## Calculated density and formation energy of crystals of space group R-3m

Using SevenNet 0.13.0 at the SevenNet-l3i5 level, we obtain the density and formation energy of 11 crystals of space group R-3m, listed in the table.

```
crystal     density (g/cm³)  formation energy (eV/atom)
ZrNb3C4                7.34                      -0.628
Mn2Ni4HgGe             9.90                      -0.091
Zn2AuPtGe2             9.85                      -0.267
K4CdP2                 2.14                      -0.393
HfZn2AuPd4            11.99                      -0.559
BaZnO2                 4.20                      -1.942
Cs3K2AgSb2             3.95                      -0.408
FeMo                   9.20                       0.240
Al3Ni                  4.03                      -0.243
Hf5CN4                13.44                      -1.666
SnSiO4                 2.56                      -1.986
```

The density is highest for Hf5CN4, at 13.44 g/cm³, and lowest for K4CdP2, at 2.14 g/cm³. The density does not follow the formation energy in any clear way across these crystals.